Calculations with PET-MAD-S 1.6 in UPET gave the density, elastic constant C33 and elastic constant C13 of 11 crystals of space group P4/mmm. These values are collected in the table.

```
crystal	density (g/cm³)	C33 (GPa)	C13 (GPa)
K4Cd2CS2	3.1	39	14.03
LaSc2S4I	3.2	72	29.70
Cs2AgAsCl6	3.8	36	13.10
SiPbB12	4.3	366	43.75
Li4PbSe2I2	4.3	33	15.71
Cs2IBr	4.4	27	5.50
Ti3NbN4	6.1	576	112.48
ZrHfSi2	7.1	317	27.10
Ti2RuMo	8.0	311	94.15
Zr3HfN4	8.8	484	74.43
NbCu2Pt	12.0	171	151.82
```

For NbCu2Pt, the elastic constant C13 is 151.82 GPa. No other crystal here reaches that. At the other end stands Cs2IBr, with 5.50 GPa. Crystals with a higher elastic constant C13 mostly have a higher elastic constant C33 as well. Check NbCu2Pt and SiPbB12 for yourself. NbCu2Pt has the higher elastic constant C13 (151.82 GPa, against 43.75 GPa for SiPbB12), yet its elastic constant C33 (171 GPa) is lower than that of SiPbB12 (366 GPa).